We calculated the densities of states near the Fermi level of 13 crystals that contain boron with SCAN, using VASP 6.6.1, and collected the results in the table below. The geometries come from an earlier relaxation with PBE. Unlike the other columns, the mean atomic mass is simply worked out from the formula.

```
crystal	mean atomic mass (u)	DOS within 0.2 eV of the Fermi level (states/eV per atom)
Al3B5C (Amm2)	16.3	0.155
ScBP2 (C2/m)	29.4	0.265
MnCoB2 (P2_1/m)	33.9	0.505
CoNiB2 (P2_1/m)	34.8	0.472
YNi2B2C (I4/mmm)	40.0	0.470
AuB3P3 (Pm)	46.0	0.154
CoPdB2 (P2_1/m)	46.7	0.458
In2BSbP2 (I4mm)	70.7	0.554
ZrHf2BC2 (P3m1)	80.5	0.228
InBSbAs (P3m1)	80.6	0.032
GaBSb2 (R3m)	81.0	0.047
W2B (I4/mcm)	126.2	0.531
GaBBi4Sb2 (P3m1)	145.0	0.289
```

The density of states near the Fermi level is highest for In2BSbP2 (0.554 states/eV per atom) and lowest for InBSbAs (0.032 states/eV per atom). The mean atomic mass does not follow the density of states near the Fermi level in any obvious way here. The mean density of states near the Fermi level is 0.478 states/eV per atom for the group of 3 crystals that contain cobalt, against 0.273 states/eV per atom outside that group.